# C-axis product of resistivity and mean free path, formation energy and basal-plane Drude plasma energy for a set of crystals that contain hafnium

Calculated values of c-axis product of resistivity and mean free path, formation energy and basal-plane Drude plasma energy are reported here for 9 crystals that contain hafnium. All calculations used r2SCAN as implemented in the unnamed code.

| crystal | structure | c-axis product of resistivity and mean free path (×10⁻¹⁶ Ω m²) | formation energy (eV/atom) | basal-plane Drude plasma energy (eV) |
|---|---|---|---|---|
| ZrHf2C3 | I4/mmm | 29.15 | -1.113 | 3.307 |
| HfPdRuSi2 | I-4m2 | 9.04 | -0.726 | 4.261 |
| HfTiGe | P4/nmm | 38.84 | -0.437 | 4.382 |
| ZrHfRuN3 | P3m1 | 10.76 | -1.194 | 4.653 |
| Zr2Hf2O | P4/mmm | 11.07 | -1.144 | 4.702 |
| Hf2Pd | I4/mmm | 12.23 | -0.517 | 4.832 |
| HfTaN2 | P-3m1 | 18.42 | -1.223 | 5.939 |
| Hf2NbCN2 | P3m1 | 14.96 | -1.486 | 7.134 |
| ZrHfN2 | P4/mmm | 6.59 | -1.908 | 9.107 |

Of all entries, HfTiGe shows the highest formation energy (-0.437 eV/atom) and ZrHfN2 the lowest (-1.908 eV/atom). Where the basal-plane Drude plasma energy is higher, the formation energy is usually lower. Compared with ZrHf2C3, HfTiGe has a higher basal-plane Drude plasma energy (4.382 eV against 3.307 eV) but a higher formation energy (-0.437 eV/atom against -1.113 eV/atom), contrary to the tendency. The comparison of Hf2Pd with ZrHfRuN3 runs against the tendency too: basal-plane Drude plasma energy is 4.832 eV for Hf2Pd and 4.653 eV for ZrHfRuN3, so Hf2Pd has the higher basal-plane Drude plasma energy, but formation energy is -0.517 eV/atom for Hf2Pd and -1.194 eV/atom for ZrHfRuN3, which makes it higher for Hf2Pd. The 4 crystals that contain nitrogen have a mean formation energy of -1.453 eV/atom. For the others the mean is -0.787 eV/atom.

Some of these crystals exist only on paper, and calculations of this kind cannot show whether all of them can be made.